# Calculated density of states near the Fermi level and Fermi velocity for crystals of two elements

Below you'll find density of states near the Fermi level and Fermi velocity for 10 crystals of two elements. These are calculated values. I used VASP with SCAN. The structures were relaxed with PBE before these calculations. The mean atomic mass isn't a calculated result. It follows from the formula.

```
crystal,structure,mean atomic mass (u),DOS within 0.2 eV of the Fermi level (states/eV per atom),mean Fermi velocity (×10⁵ m/s)
Al3Cu,I4/mmm,36,0.34,13.06
Li3Ga,Fm-3m,23,0.39,8.37
Si2Sn,I4/mmm,58,0.44,12.66
TaRu3,Cu3Au type,121,1.09,4.85
VB,Cmcm,31,0.28,4.04
Si2Sn,P6/mmm,58,0.54,11.44
VSi2,I4/mmm,36,0.39,5.28
GeSn,I-4m2,96,0.44,12.61
LiAu,CsCl type,102,0.21,9.43
PdIr2,I4/mmm,164,1.20,4.12
```

There is no clear trend between density of states near the Fermi level and Fermi velocity in these crystals. I split the table. The 3 crystals that contain tin average 12.24 ×10⁵ m/s in Fermi velocity. The remaining ones average 7.02 ×10⁵ m/s.